We calculated the volume per atom, formation energy and density of 7 crystals of space group P-6m2 with r2SCAN. The runs were done in GPAW 26.7.0. The table below collects the results. The mean atomic mass column requires no calculation. The formula alone determines it.

\begin{tabular}{lrrrr}
\hline
crystal & mean atomic mass (u) & volume per atom (Å³) & formation energy (eV/atom) & density (g/cm³) \\
\hline
Y2GaInS6 & 55.5 & 23.73 & -1.51 & 3.88 \\
KCdCO3F & 32.9 & 13.82 & -1.91 & 3.96 \\
Zn2PCl & 49.3 & 20.16 & -0.40 & 4.06 \\
Y2MgC2 & 45.2 & 18.34 & 0.06 & 4.09 \\
Zn2SeS & 60.4 & 17.68 & -0.57 & 5.68 \\
CuAu2Sn3 & 135.6 & 21.56 & -0.10 & 10.45 \\
Au2SnBi & 180.4 & 24.61 & -0.06 & 12.17 \\
\hline
\end{tabular}

At 0.06 eV/atom, Y2MgC2 shows the highest formation energy of the set. KCdCO3F shows the lowest, with -1.91 eV/atom. We observe a positive trend between the density and the formation energy. Exceptions may occur. An exception appears for CuAu2Sn3 and Y2MgC2. Their densities are 10.45 g/cm³ and 4.09 g/cm³, so the density of CuAu2Sn3 is higher. Their formation energies are -0.10 eV/atom and 0.06 eV/atom, so the formation energy of CuAu2Sn3 is lower.